# Calculated density and volume per atom of crystals of space group Cm

We calculated the density and volume per atom of 20 crystals of space group Cm with PBE, using VASP 6.6.1, and the results are given below. The mean atomic mass came from the formula, not from the calculations.

| crystal | mean atomic mass (u) | density (g/cm³) | volume per atom (Å³) |
|---|---|---|---|
| Hg6Te5S | 156 | 7.369 | 35.184 |
| GePb2C | 125 | 8.054 | 25.723 |
| BiSb3Te4S2 | 115 | 5.917 | 32.241 |
| Cd4HgTe3S2 | 110 | 5.695 | 31.992 |
| GeSnTeSe | 99 | 5.815 | 28.405 |
| Al3In3Bi2SbAs3 | 99 | 5.369 | 30.668 |
| GaIn2As3 | 87 | 5.253 | 27.615 |
| ZnCdHgS3 | 79 | 5.423 | 24.219 |
| Si3Sn5C2 | 70 | 5.495 | 21.207 |
| Ag2As2Se3S3 | 70 | 4.373 | 26.529 |
| Mg5Te3Se2 | 66 | 3.525 | 31.201 |
| Si4Ge5Sn | 59 | 4.236 | 23.294 |
| MgMnSe2 | 59 | 3.735 | 26.361 |
| Mg3ZnSe3S | 51 | 3.369 | 25.091 |
| Y2HfGeO7 | 49 | 5.293 | 15.427 |
| Y2HfSiO7 | 45 | 5.058 | 14.814 |
| Si11Pb | 43 | 3.278 | 21.789 |
| MgZnCdO3 | 42 | 5.049 | 13.710 |
| Fe3NiB4 | 34 | 7.031 | 7.955 |
| Ti2Si2SN4O | 26 | 3.158 | 13.461 |

As a tendency, crystals with a higher density also showed a higher mean atomic mass. A counterexample was Fe3NiB4 compared with Ag2As2Se3S3. Its density of 7.031 g/cm³ exceeded the 4.373 g/cm³ of Ag2As2Se3S3, but its mean atomic mass of 34 u was lower than the 70 u of Ag2As2Se3S3.

Ag2As2Se3S3 was less dense than Fe3NiB4 although its atoms were heavier, because they took up more room (26.529 Å³ per atom against 7.955 Å³). Of all entries, the density was highest for GePb2C (8.054 g/cm³) and lowest for Ti2Si2SN4O (3.158 g/cm³).

Densities from PBE are usually slightly too low, since its volumes are slightly larger than measured.